I have now computed minimum direct gaps for 17 crystals that contain silicon with revPBE, running SIESTA, and the results are collected in the following table. The starting point was a set of structures relaxed earlier with PBE. Unlike the other columns, the mean atomic mass needs no calculation beyond the formula. Whether all of these crystals can actually be made is not shown by calculations like these, and some of them exist only on paper.

```
crystal       structure  mean atomic mass (u)  minimum direct gap (eV)
HfSi2PbO8          Pmmm                    47                    0.199
SiGe              P-6m2                    50                    0.259
SiGe4              C2/m                    64                    0.380
Si5Ge3            P-43m                    45                    0.613
Si7Ge             I-42m                    34                    0.775
Si2GeSn3N8           Pm                    43                    1.116
Si5Ge              P3m1                    36                    1.401
ZnSiO3             C2/m                    28                    2.908
SiC                P3m1                    20                    2.909
Si7GeC8             R3m                    23                    3.049
Si3Ge3N8             Pm                    30                    3.249
Si3N4             Fd-3m                    20                    3.316
SiGeN2O            P2_1                    29                    3.753
Si2GeN4              Pm                    26                    3.821
SiC         zinc blende                    20                    4.583
MgZnSi2O6            R3                    24                    4.645
SiO2             P6_222                    20                    5.954
```

Of the crystals in the table, SiO2 has the largest minimum direct gap (5.954 eV) and HfSi2PbO8 the smallest minimum direct gap (0.199 eV). As far as I can see, the minimum direct gap tends to run against the mean atomic mass: where the mean atomic mass is higher, the minimum direct gap is usually smaller. The trend fails for Si2GeN4 and SiC (P3m1). Si2GeN4 leads in mean atomic mass, 26 u to 20 u, and yet its minimum direct gap of 3.821 eV is larger than the 2.909 eV of SiC (P3m1). Averaged over the 10 crystals that contain germanium, the minimum direct gap is 1.842 eV. For the rest it is 3.502 eV.